The table summarizes MACE-MPA-0+D3(BJ) results from MACE 0.3.16 for the minimum optical phonon frequency, maximum zone-centre phonon frequency without LO shift and estimated Vickers hardness of 9 crystals that contain aluminium.

| crystal | min. optical phonon at Γ (cm⁻¹) | max. phonon at Γ, no LO shift (cm⁻¹) | estimated Vickers hardness (GPa) |
|---|---|---|---|
| Al3PN2 (Imm2) | 191.6 | 623 | 11.0 |
| Al2Ga6P7N (Pm) | 80.6 | 486 | 6.3 |
| Al3As2P (Imm2) | 99.8 | 406 | 5.7 |
| Al6SbAs5 (P3m1) | 40.2 | 376 | 5.0 |
| AlGa2SbAs2 (Imm2) | 62.7 | 335 | 4.4 |
| Al4GaSb4P (R3m) | 36.0 | 398 | 4.0 |
| GaAlSb2 (Cm) | 41.2 | 305 | 3.9 |
| Al4InSb4P (I-4) | 67.4 | 377 | 3.8 |
| AlGaIn3As5 (R3m) | 31.1 | 347 | 3.5 |

Broadly, crystals with a higher estimated Vickers hardness also tend to have a higher maximum zone-centre phonon frequency without LO shift. Not every crystal follows this pattern. Compare AlGa2SbAs2 and Al4InSb4P, whose estimated Vickers hardness values are 4.4 GPa and 3.8 GPa, respectively. Although the estimated Vickers hardness of AlGa2SbAs2 is higher, its maximum zone-centre phonon frequency without LO shift (335 cm⁻¹) is lower than that of Al4InSb4P (377 cm⁻¹). The tendency fails for Al6SbAs5 and Al4GaSb4P too. Here Al6SbAs5 is the one with the higher estimated Vickers hardness, 5.0 GPa as opposed to 4.0 GPa, while its maximum zone-centre phonon frequency without LO shift is lower than that of Al4GaSb4P (376 cm⁻¹ and 398 cm⁻¹). Among these crystals, Al3PN2 has the highest maximum zone-centre phonon frequency without LO shift at 623 cm⁻¹, while GaAlSb2 has the lowest at 305 cm⁻¹. Of the crystals in the table, 5 contain phosphorus. Their mean maximum zone-centre phonon frequency without LO shift is 458 cm⁻¹, against 341 cm⁻¹ for the others.